The table lists the elastic constant C33 and minimum optical phonon frequency of 19 crystals of space group R3m. All values were calculated with PET-OMat-S in UPET 0.3.1.

| crystal | C33 (GPa) | min. optical phonon at Γ (cm⁻¹) |
|---|---|---|
| LiAlS2 | 51.53 | 90.3 |
| SrZrPI | 65.66 | 68.8 |
| SiSn2Pb | 74.32 | 27.4 |
| Zn5AlAgSn | 80.19 | 37.9 |
| Mg4Cd4Se3S5 | 81.16 | 21.0 |
| Ga4InSb4As | 90.06 | 28.8 |
| Mn2NiAuBi2 | 112.13 | 46.2 |
| Al6GaSb2As5 | 124.02 | 34.5 |
| Al2Ga3Sb2P3 | 124.86 | 37.3 |
| Si2Ge7Sn | 127.50 | 37.2 |
| BeHgS2 | 157.63 | 61.5 |
| TiCoPd3Si10 | 201.03 | 39.0 |
| VTlC2 | 212.13 | 99.3 |
| Ti3Cu7Mo3 | 229.12 | 83.8 |
| Nb3V3Mn2 | 236.24 | 136.3 |
| Hf2CoNiSi2 | 241.90 | 100.1 |
| V2GaC | 286.20 | 127.9 |
| MnFe2Co | 396.92 | 120.8 |
| B2PN | 587.55 | 292.6 |

Most crystals with a higher minimum optical phonon frequency also have a higher elastic constant C33. The rule is not strict. The tendency fails for LiAlS2 and Si2Ge7Sn. Of the two, LiAlS2 has the higher minimum optical phonon frequency, with 90.3 cm⁻¹ against 37.2 cm⁻¹. But the elastic constant C33 of LiAlS2 is lower: 51.53 GPa against 127.50 GPa. The minimum optical phonon frequency is highest for B2PN, with 292.6 cm⁻¹. It is lowest for Mg4Cd4Se3S5, with 21.0 cm⁻¹. Among the crystals, 3 contain phosphorus. Their mean minimum optical phonon frequency is 132.9 cm⁻¹, against 68.2 cm⁻¹ for the rest.